Below are calculated values for 16 point defects in crystals that contain antimony. The table gives the substitution energy and maximum gap near the Fermi level, computed with r2SCAN in VASP 6.6.1.

| crystal | crystal structure | defect | substitution energy (eV) | max. gap near the Fermi level (eV) |
|---|---|---|---|---|
| CoSbS | P2_13 | P-doped, cell of 24 atoms | 1.007 | 0.531 |
| BiSbO4 | Cmmm | N-doped, cell of 24 atoms | 4.420 | 0.825 |
| AlGa4Sb5 | Cm | P-doped, cell of 30 atoms | -0.316 | 0.689 |
| Ag3SbS3 | R3c | Sn-doped, cell of 42 atoms | 0.166 | 1.035 |
| BiSb3Te3S3 | – | Mg-doped, sheet, cell of 20 atoms | -1.636 | 0.864 |
| Hf4CoIr3Sb4 | P-43m | Sn-doped, cell of 24 atoms | 0.801 | 1.254 |
| GaAlSb2 | I-42d | Ti-doped, cell of 40 atoms | 0.948 | 0.433 |
| MgSb2O6 | P4_2/mnm | F-doped, cell of 36 atoms | 0.349 | 1.640 |
| AlGa2In2Sb5 | Imm2 | Cd-doped, cell of 30 atoms | 0.548 | 0.361 |
| Zr2InPd2Sb | I-42d | Ir-doped, cell of 24 atoms | -0.123 | 0.610 |
| Al4GaSb2As3 | Imm2 | Pb-doped, cell of 30 atoms | 1.738 | 0.502 |
| AlGa2In5Sb8 | Amm2 | Mg-doped, cell of 32 atoms | 0.038 | 0.256 |
| GeSb2Te4 | R3m | P-doped, cell of 28 atoms | 0.738 | 0.250 |
| Al5InSb6 | Pm | Ge-doped, cell of 24 atoms | 1.067 | 1.255 |
| YSb | zinc blende | Zr-doped, cell of 32 atoms | 1.866 | 1.638 |
| Ga4SbAsP2 | Amm2 | Si-doped, cell of 32 atoms | 1.329 | 0.596 |

At the top of the range in substitution energy is N-doped BiSbO4, with 4.420 eV. At the bottom is Mg-doped BiSb3Te3S3, with -1.636 eV. Here the maximum gap near the Fermi level and the substitution energy seem unrelated. Neither tracks the other in a clear way. Each defect is neutral. Its energy is given for atoms exchanged with the pure elements.